### Results for crystals of space group P4/mmm: minimum direct gaps

This table collects calculated minimum direct gaps for 9 crystals of space group P4/mmm, obtained with G0W0@PBE in VASP 6.6.1. Before these calculations, all structures had been relaxed with PBEsol. The column for mean atomic mass is derived from the formula alone.

```
crystal    mean atomic mass (u)  minimum direct gap (eV)
SrZrAl2O6                  32.9                      3.8
NaLiH2                      8.0                      6.0
MgZrAl2O6                  26.5                      4.2
Rb2PtCl4                   72.5                      4.6
CaZrAl2O6                  28.1                      4.0
YAlN2                      36.0                      1.2
La2ScAlO6                  44.6                      4.1
BaZrAl2O6                  37.9                      3.6
CsN3                       43.7                      6.2
```

Of all entries, CsN3 has the largest minimum direct gap, 6.2 eV, and YAlN2 the smallest, 1.2 eV. No clear tendency links the mean atomic mass of these crystals to their minimum direct gap. A mean minimum direct gap of 3.5 eV holds for the 6 crystals that contain aluminium, and a mean of 5.6 eV for all others. Down one group, with everything else unchanged, the minimum direct gap falls throughout: MgZrAl2O6 4.2 eV, CaZrAl2O6 4.0 eV, SrZrAl2O6 3.8 eV, BaZrAl2O6 3.6 eV.

These calculations do not show whether all of these crystals can be made, and some exist only on paper.